Using PBE as implemented in Quantum ESPRESSO, we computed the lattice parameter a and density of 7 crystals of space group Imm2 that contain phosphorus. The table below summarizes these values. Volumes from PBE tend to be slightly larger than measured values, which makes the resulting densities slightly too low. Calculations of this kind do not show whether all of these crystals can be made, and some of them exist only on paper.

\begin{tabular}{lrr}
\hline
crystal & a (Å) & density (g/cm³) \\
\hline
In3SbP2 & 4.37 & 4.9 \\
Ga2InAsP2 & 4.04 & 4.6 \\
Ga2SbAsP2 & 3.92 & 4.6 \\
In3SbAsP & 4.43 & 5.2 \\
In5SbP4 & 4.31 & 4.8 \\
Ga3SbAsP & 4.12 & 4.9 \\
Al3SbAsP & 4.11 & 3.5 \\
\hline
\end{tabular}

There is a broad tendency for the lattice parameter a to be larger in crystals whose density is higher. Compare Ga2SbAsP2 with Al3SbAsP. The density is higher for Ga2SbAsP2 (4.6 g/cm³ against 3.5 g/cm³), but the lattice parameter a of Ga2SbAsP2 is smaller (3.92 Å against 4.11 Å). Along Al3SbAsP 3.5 g/cm³, Ga3SbAsP 4.9 g/cm³, In3SbAsP 5.2 g/cm³, a series in which a single element moves down its group, the density increases step by step.